**Table of basal-plane lattice thermal conductivity at 300 K and maximum zone-centre phonon frequency without LO shift for crystals that contain aluminium**

The table lists 9 crystals that contain aluminium. For each, it gives the basal-plane lattice thermal conductivity at 300 K and maximum zone-centre phonon frequency without LO shift. The values were calculated with PBEsol in VASP 6.6.1.

\begin{tabular}{lrrr}
\hline
crystal & structure & basal-plane lattice thermal conductivity at 300 K (W/(m K)) & max. phonon at Γ, no LO shift (cm⁻¹) \\
\hline
AlGa2N3 & P-3m1 & 12.0 & 693.9 \\
ScAl2InN4 & I-4 & 38.1 & 673.5 \\
Al2GaInN4 & I-42m & 89.1 & 658.3 \\
Al3Ga2As3P2 & R3m & 37.2 & 442.3 \\
AlTlAsP & R3m & 17.8 & 407.9 \\
AlGa2As2P & I-4m2 & 39.6 & 387.2 \\
AlGaInAs3 & P3m1 & 19.2 & 358.6 \\
AlSb & P4\_2/mnm & 10.8 & 328.3 \\
AlGa4Sb5 & R3m & 26.9 & 321.8 \\
\hline
\end{tabular}

Al2GaInN4 had the highest basal-plane lattice thermal conductivity at 300 K in the table, 89.1 W/(m K). AlSb had the lowest, 10.8 W/(m K). Knowing the basal-plane lattice thermal conductivity at 300 K did not help to predict the maximum zone-centre phonon frequency without LO shift here. The two were not clearly related. The mean basal-plane lattice thermal conductivity at 300 K was 48.8 W/(m K) for the 3 crystals that contain indium. It was 24.1 W/(m K) for all other crystals.